Density, volume per atom and formation energy for a set of crystals that contain thallium

The table lists 11 crystals that contain thallium together with their density, volume per atom and formation energy, calculated with LDA in VASP.

| crystal | structure | density (g/cm³) | volume per atom (Å³) | formation energy (eV/atom) |
|---|---|---|---|---|
| Cs2InTlF6 | Fm-3m | 5.9 | 19.596 | −2.704 |
| CsTlF3 | Fm-3m | 6.5 | 20.273 | −2.413 |
| CsTlCl3 | Fm-3m | 4.7 | 31.591 | −1.476 |
| YTlTe2 | R-3m | 7.2 | 31.841 | −1.026 |
| Tl2ICl | R-3m | 7.0 | 33.709 | −0.903 |
| NaTlS2 | R-3m | 5.7 | 21.100 | −0.647 |
| Ca3Tl2Cd | P-3m1 | 6.8 | 26.056 | −0.525 |
| Y3MgTl2 | P-3m1 | 7.7 | 25.108 | −0.431 |
| TlS | I4/mcm | 8.1 | 24.203 | −0.274 |
| Tl3Ge | P6_3/mmc | 11.3 | 25.190 | 0.169 |
| InTlCo4 | P-6m2 | 11.6 | 13.279 | 0.416 |

The highest formation energy in the table belongs to InTlCo4, with 0.416 eV/atom, and the lowest to Cs2InTlF6, with −2.704 eV/atom. A higher density goes, as a rule, with a higher formation energy. The tendency does not hold for Cs2InTlF6 and CsTlCl3. With a density of 5.9 g/cm³, Cs2InTlF6 exceeds CsTlCl3 (4.7 g/cm³), but the formation energy of Cs2InTlF6, −2.704 eV/atom, is lower than that of CsTlCl3, −1.476 eV/atom. The mean formation energy is −2.198 eV/atom over the 3 crystals that contain caesium and −0.403 eV/atom over the remaining ones.